For 12 crystals that contain oxygen, the bulk modulus, volume per atom and Young's modulus listed in the table are results of calculations carried out with UPET 0.3.1 at the PET-OMAD-S level.

```
crystal	structure	bulk modulus (GPa)	volume per atom (Å³)	Young's modulus (GPa)
WMoO6	Amm2	135.6	14.00	152
Y2Ge2O7	C2/m	125.5	13.99	122
ScAgO2	P6_3/mmc	133.6	13.54	75
CrRe2MoO12	I4/mmm	223.1	12.86	314
GaInO3	P6_3/mmc	178.7	11.58	199
RuO2	rutile	263.9	10.29	247
Sr2CaO3	P-3m1	95.4	15.68	149
BaZrO3	cubic perovskite	152.7	14.64	231
Y2Si2O7	C2/m	140.5	12.96	156
Ba2HfO4	I4/mmm	113.7	16.40	153
Si2SnO6	C2	27.7	14.17	54
TeO2	P4_32_12	54.1	14.50	79
```

- The data suggest that the Young's modulus is generally higher in crystals whose bulk modulus is higher.
- A counterexample is provided by ScAgO2, whose bulk modulus is higher than that of Sr2CaO3 (133.6 GPa against 95.4 GPa) while its Young's modulus is lower (75 GPa against 149 GPa).
- Si2SnO6 has the lowest bulk modulus in the table, 27.7 GPa, whereas that of RuO2, 263.9 GPa, is the highest.